Calculations with PBE, run in Quantum ESPRESSO, provide the density of states near the Fermi level and work function of the 12 films with (110) faces in the table below.

| crystal | crystal structure | film | DOS within 0.2 eV of the Fermi level (states/eV per atom) | work function (eV) |
|---|---|---|---|---|
| TiTaNbC3(110) | I4mm | 8.9 Å | 0.26 | 3.7 |
| Ag(110) | fcc | 13.2 Å | 0.28 | 4.1 |
| LiScBC2(110) | – | 9 Å, Li at the surface | 0.37 | 4.7 |
| InAuPdPt(110) | Pmm2 | 9.5 Å | 0.39 | 4.8 |
| CoRuSi2(110) | P4/mmm | 6.2 Å | 0.43 | 4.9 |
| HfAuPd(110) | – | 10 Å, Au at the surface | 0.48 | 4.5 |
| HfTi2N3(110) | I4/mmm | 8.7 Å | 0.49 | 2.5 |
| TiTaSi4(110) | F222 | 6.3 Å | 0.67 | 4.2 |
| Ti2Al3Ru5(110) | – | 11 Å, Ti at the surface | 0.71 | 4.7 |
| TaAlNiRu(110) | P4mm | 6.4 Å | 0.84 | 4.5 |
| WMo3(110) | P4/mmm | 4.5 Å | 0.95 | 4.4 |
| Ta2NbRu3(110) | P4/mmm | 4.3 Å | 1.18 | 4.3 |

The smallest work function belongs to HfTi2N3(110) (2.5 eV), the largest work function to CoRuSi2(110) (4.9 eV). The density of states near the Fermi level does not follow the work function in any clear way here. The mean work function is 3.8 eV among the 4 crystals that contain titanium, compared with 4.5 eV among the others.